The table below gives the median optical transition energy, mean nearest-neighbour distance, refractive index at 589 nm and formation energy for 14 crystals that contain lead. All numbers come from r2SCAN calculations run in VASP.

| crystal | median optical transition energy (eV) | mean nearest-neighbour distance (Å) | refractive index at 589 nm | formation energy (eV/atom) |
|---|---|---|---|---|
| Ba3PbO4 (Amm2) | 7.0 | 2.518 | 2.4 | -2.455 |
| HfPbO3 (cubic perovskite) | 6.6 | 2.225 | 2.6 | -2.826 |
| BaTi2PbO6 (P4mm) | 6.4 | 2.043 | 2.7 | -2.997 |
| PbTe (NiAs type) | 2.7 | 3.288 | 6.3 | -0.472 |
| PbZrO3 (cubic perovskite) | 6.4 | 2.248 | 2.6 | -2.711 |
| SiPb6O8 (F-43m) | 5.8 | 2.003 | 2.4 | -1.638 |
| MgPbP2 (I-42d) | 3.2 | 2.562 | 3.2 | -0.216 |
| TaAlPb2O6 (P4/mmm) | 6.6 | 2.087 | 2.6 | -2.499 |
| CsPbI3 (Cmcm) | 5.1 | 3.375 | 2.4 | -1.341 |
| ZrTiPb2O6 (P4/mmm) | 6.1 | 2.149 | 2.8 | -2.621 |
| Ti2SnPbO6 (I4mm) | 6.4 | 1.970 | 2.7 | -2.545 |
| Pb3Te2Se (I4/mmm) | 2.4 | 3.150 | 6.5 | -0.548 |
| PbSe (rock salt) | 2.9 | 3.089 | 5.5 | -0.682 |
| PbTiO3 (cubic perovskite) | 5.7 | 2.127 | 3.0 | -2.564 |

Among these crystals, the median optical transition energy is highest for Ba3PbO4, with 7.0 eV. It is lowest for Pb3Te2Se, with 2.4 eV. Most crystals with a higher formation energy show a lower median optical transition energy. This does not have to hold for every pair. The trend does not hold for Ba3PbO4 and BaTi2PbO6. Ba3PbO4 has a formation energy of -2.455 eV/atom, while BaTi2PbO6 has -2.997 eV/atom. However, Ba3PbO4 has a median optical transition energy of 7.0 eV, which is higher than the 6.4 eV of BaTi2PbO6. Another case is TaAlPb2O6 compared with ZrTiPb2O6. Here TaAlPb2O6 has -2.499 eV/atom for the formation energy and ZrTiPb2O6 has -2.621 eV/atom. For the median optical transition energy, the value of TaAlPb2O6 is 6.6 eV and that of ZrTiPb2O6 is 6.1 eV. This means that TaAlPb2O6 has the higher formation energy but a higher median optical transition energy. A mean median optical transition energy of 6.3 eV is found for the 9 crystals that contain oxygen. The remaining crystals give a mean of 3.3 eV.